Volume per atom and density of crystals of space group R-3m

Calculations with PET-OMAD-S in UPET 0.3.1 give the volume per atom and density of 9 crystals of space group R-3m, collected in the table below. The column for mean atomic mass is the exception here: it is read off the formula, not computed.

| crystal | mean atomic mass (u) | volume per atom (Å³) | density (g/cm³) |
|---|---|---|---|
| Ta3WC4 | 96.84 | 10.8 | 14.93 |
| NbMo | 94.43 | 16.8 | 9.33 |
| HfTi4N5 | 44.00 | 9.7 | 7.52 |
| ZnGeN2 | 41.51 | 9.5 | 7.28 |
| Ge3Sn3N8 | 49.01 | 11.6 | 7.03 |
| LiBiSe2 | 93.47 | 23.3 | 6.65 |
| TiNbC2 | 41.20 | 10.5 | 6.54 |
| CdSn3Se4 | 98.05 | 25.3 | 6.43 |
| NaAlO2 | 20.49 | 9.5 | 3.58 |

Although NbMo and LiBiSe2 share nearly the same mean atomic mass (94.43 u and 93.47 u), they differ clearly in volume per atom, with 16.8 Å³ and 23.3 Å³. As a rule, mean atomic mass and volume per atom rise together in this table. Not every pair fits. With a mean atomic mass of 96.84 u, Ta3WC4 is ahead of LiBiSe2 at 93.47 u, but its volume per atom of 10.8 Å³ is smaller than the 23.3 Å³ of LiBiSe2. The 3 crystals that contain nitrogen have a mean volume per atom of 10.3 Å³, the others one of 16.0 Å³.